I calculated the volume per atom and band gap of 8 crystals with the fluorite structure that contain oxygen with r2SCAN in VASP and list the results in the table below. Unlike the other columns, the mean atomic mass requires no calculation and is derived from the formula alone.

| crystal | volume per atom (Å³) | band gap (eV) | mean atomic mass (u) |
|---|---|---|---|
| BiO2 | 13.552 | 0.0 | 80.33 |
| PtO2 | 10.489 | 0.0 | 75.69 |
| IrO2 | 9.969 | 0.0 | 74.74 |
| CeO2 | 13.383 | 2.2 | 57.37 |
| SbO2 | 11.946 | 0.0 | 51.25 |
| RuO2 | 9.232 | 0.9 | 44.36 |
| NbO2 | 10.240 | 0.0 | 41.63 |
| SiO2 | 7.753 | 2.7 | 20.03 |

A larger volume per atom mostly goes along with a higher mean atomic mass in this set. An exception: CeO2 has a larger volume per atom than PtO2 (13.383 Å³ against 10.489 Å³), yet its mean atomic mass of 57.37 u is lower than the 75.69 u of PtO2. SbO2 is a further exception: its volume per atom is larger than that of IrO2 (11.946 Å³ against 9.969 Å³), yet its mean atomic mass is lower than that of IrO2 (51.25 u against 74.74 u). BiO2 shows the largest volume per atom in the table, 13.552 Å³, while SiO2 shows the smallest, 7.753 Å³.